The table lists the density, mean nearest-neighbour distance and band gap of 15 crystals that contain oxygen. All values were calculated with HISS in the unnamed code.

```json
[
  {"crystal": "HfGeO4", "structure": "I4_1/a", "density (g/cm³)": 8.56, "mean nearest-neighbour distance (Å)": 1.82, "band gap (eV)": 7.37},
  {"crystal": "ZnGeO3", "structure": "R3c", "density (g/cm³)": 6.66, "mean nearest-neighbour distance (Å)": 1.88, "band gap (eV)": 5.12},
  {"crystal": "ZrVO4", "structure": "Pc", "density (g/cm³)": 5.42, "mean nearest-neighbour distance (Å)": 1.88, "band gap (eV)": 3.81},
  {"crystal": "TiZnO3", "structure": "R3c", "density (g/cm³)": 5.32, "mean nearest-neighbour distance (Å)": 1.88, "band gap (eV)": 5.39},
  {"crystal": "NiCuO2", "structure": "I4_122", "density (g/cm³)": 6.32, "mean nearest-neighbour distance (Å)": 1.88, "band gap (eV)": 0.00},
  {"crystal": "CaGeO3", "structure": "cubic perovskite", "density (g/cm³)": 5.22, "mean nearest-neighbour distance (Å)": 2.01, "band gap (eV)": 4.12},
  {"crystal": "Y2NiO4", "structure": "I4/mmm", "density (g/cm³)": 6.04, "mean nearest-neighbour distance (Å)": 2.02, "band gap (eV)": 3.43},
  {"crystal": "SrGeO3", "structure": "cubic perovskite", "density (g/cm³)": 6.44, "mean nearest-neighbour distance (Å)": 2.04, "band gap (eV)": 3.39},
  {"crystal": "Ti3NO2", "structure": "P-3m1", "density (g/cm³)": 5.55, "mean nearest-neighbour distance (Å)": 2.09, "band gap (eV)": 0.00},
  {"crystal": "Ti3PO2", "structure": "P-3m1", "density (g/cm³)": 5.12, "mean nearest-neighbour distance (Å)": 2.19, "band gap (eV)": 0.00},
  {"crystal": "Gd2O3", "structure": "P-3m1", "density (g/cm³)": 8.52, "mean nearest-neighbour distance (Å)": 2.31, "band gap (eV)": 6.07},
  {"crystal": "La4Sn3PbO4", "structure": "I4mm", "density (g/cm³)": 6.97, "mean nearest-neighbour distance (Å)": 2.62, "band gap (eV)": 0.00},
  {"crystal": "BaSr3O4", "structure": "Pm-3m", "density (g/cm³)": 5.34, "mean nearest-neighbour distance (Å)": 2.62, "band gap (eV)": 4.57},
  {"crystal": "La2SnPbO2", "structure": "P4mm", "density (g/cm³)": 7.43, "mean nearest-neighbour distance (Å)": 2.63, "band gap (eV)": 0.00},
  {"crystal": "LaPbO", "structure": "P4/nmm", "density (g/cm³)": 8.33, "mean nearest-neighbour distance (Å)": 2.65, "band gap (eV)": 0.00}
]
```

The density ranges from 5.12 g/cm³ for Ti3PO2 to 8.56 g/cm³ for HfGeO4. Knowing the mean nearest-neighbour distance of a crystal in this table says little about its density. The 3 crystals that contain titanium have a mean density of 5.33 g/cm³. The others have a mean of 6.77 g/cm³. BaSr3O4 and LaPbO are close in mean nearest-neighbour distance: 2.62 Å and 2.65 Å. In density they are far apart: 5.34 g/cm³ and 8.33 g/cm³.